Minimum direct gap and density of crystals of three elements from calculation

For 11 crystals of three elements, the minimum direct gap and density given below were calculated with r2SCAN+D3(BJ) using the unnamed code.

```
crystal,minimum direct gap (eV),density (g/cm³)
Pt2Sn3S10 (C2/m),1.80,5.4
MgAl2H8 (P-3m1),5.61,1.1
InGeTe3 (R-3),1.02,5.9
InCuO2 (P6_3/mmc),1.22,6.5
SiSbTe3 (R-3),0.75,5.5
HfTiO6 (Pm),2.64,6.2
HfSn3O8 (Cmmm),2.72,7.5
YTaO4 (P-4m2),3.33,8.2
Na2Be2O3 (P2_1/c),5.28,3.0
WSeS (C2/m),1.65,8.4
SnSiO4 (Cmmm),3.11,6.0
```

The highest density belongs to WSeS, at 8.4 g/cm³. The lowest belongs to MgAl2H8, at 1.1 g/cm³. In this table, the density and the minimum direct gap show no clear relation. With densities of 5.9 g/cm³ and 6.0 g/cm³, InGeTe3 and SnSiO4 are almost equal in this respect. Their minimum direct gaps, 1.02 eV and 3.11 eV, are not.